We calculate the lattice parameter a, maximum zone-centre phonon frequency without LO shift and elastic constant C11 of 12 crystals with the half-Heusler structure that contain bismuth with PET-OMat-S, using UPET 0.3.1, and collect the results in the table below.

```
crystal  a (Å)  max. phonon at Γ, no LO shift (cm⁻¹)  C11 (GPa)
InAuBi    6.90                                 87.97      63.22
DyPtBi    6.74                                124.74     141.50
LaPtBi    6.97                                127.66     136.81
LaNiBi    6.73                                132.02     151.23
LiSnBi    7.30                                144.65      22.77
YPdBi     6.73                                150.91     118.02
YPtBi     6.75                                153.13     130.59
YNiBi     6.49                                173.88     164.45
MgMnBi    6.60                                200.62      47.31
VFeBi     5.94                                236.11     239.14
NbFeBi    6.09                                243.12     306.68
LiCuBi    6.36                                262.44      37.58
```

The table shows a tendency for the lattice parameter a to decrease as the maximum zone-centre phonon frequency without LO shift increases. A case that does not fit is the comparison of LiSnBi (maximum zone-centre phonon frequency without LO shift 144.65 cm⁻¹, lattice parameter a 7.30 Å) with DyPtBi (maximum zone-centre phonon frequency without LO shift 124.74 cm⁻¹, lattice parameter a 6.74 Å), where the higher maximum zone-centre phonon frequency without LO shift is accompanied by a larger lattice parameter a.

YPtBi and LaNiBi also depart from the tendency. YPtBi has the higher maximum zone-centre phonon frequency without LO shift of the two, at 153.13 cm⁻¹ against 132.02 cm⁻¹, yet its lattice parameter a of 6.75 Å is larger than the 6.73 Å of LaNiBi. The maximum zone-centre phonon frequency without LO shift changes direction within the series YNiBi 173.88 cm⁻¹, YPdBi 150.91 cm⁻¹, YPtBi 153.13 cm⁻¹, in which one element descends its group. The maximum zone-centre phonon frequency without LO shift is highest for LiCuBi, at 262.44 cm⁻¹, and lowest for InAuBi, at 87.97 cm⁻¹.